# Computed values of density of states near the Fermi level and distance to the site's neighbours across point defects in crystals that contain lanthanum

Calculations with PBEsol in VASP 6.6.1 were carried out for 15 point defects in crystals that contain lanthanum. The table gives the resulting density of states near the Fermi level and distance to the site's neighbours.

| crystal | crystal structure | defect | DOS within 0.4 eV of the Fermi level (states/eV per atom) | mean distance to neighbours (Å) |
|---|---|---|---|---|
| LaB6 | Pm-3m | Ca-doped, cell of 28 atoms | 0.1 | 3.036 |
| LaAuSn | P6_3mc | 8.33% Li, +1.2% biaxial strain in the (0001) plane | 0.2 | 3.042 |
| La2Al6AgAu | P4mm | Pb-doped, cell of 30 atoms | 0.3 | 2.827 |
| LaLuTe6 | – | 8.33% Se, sheet | 0.3 | 3.193 |
| LaCu2Si2 | I4/mmm | Ga-doped, cell of 25 atoms | 0.3 | 2.475 |
| LiLaSnP2 | Pmmm | 16.7% Hf | 0.3 | 2.871 |
| LaAgSb2 | P4/nmm | 12.5% Bi | 0.4 | 2.928 |
| La3Al11 | Immm | Sc-doped, cell of 28 atoms | 0.4 | 3.280 |
| LaCoO3 | R-3c | Sn-doped, cell of 40 atoms | 0.5 | 2.036 |
| LaRu2P2 | I4/mmm | Sb-doped, cell of 25 atoms | 0.5 | 2.586 |
| LaNi2As2 | P4/nmm | Cr-doped, cell of 30 atoms | 0.5 | 2.466 |
| LaMg2Ni | Cmcm | 25% Pd | 0.6 | 2.868 |
| LaPt5 | P6/mmm | 16.7% Ba | 0.6 | 3.378 |
| LaTe | rock salt | Cl-doped, cell of 32 atoms | 0.7 | 3.073 |
| La3Si2 | P4/mbm | As-doped, cell of 30 atoms | 1.0 | 2.667 |

Of the crystals in the table, LaPt5 with 16.7% Ba has the largest distance to the site's neighbours at 3.378 Å, and Sn-doped LaCoO3 the smallest at 2.036 Å. Sorting the crystals by distance to the site's neighbours does not bring out any consistent trend in the density of states near the Fermi level.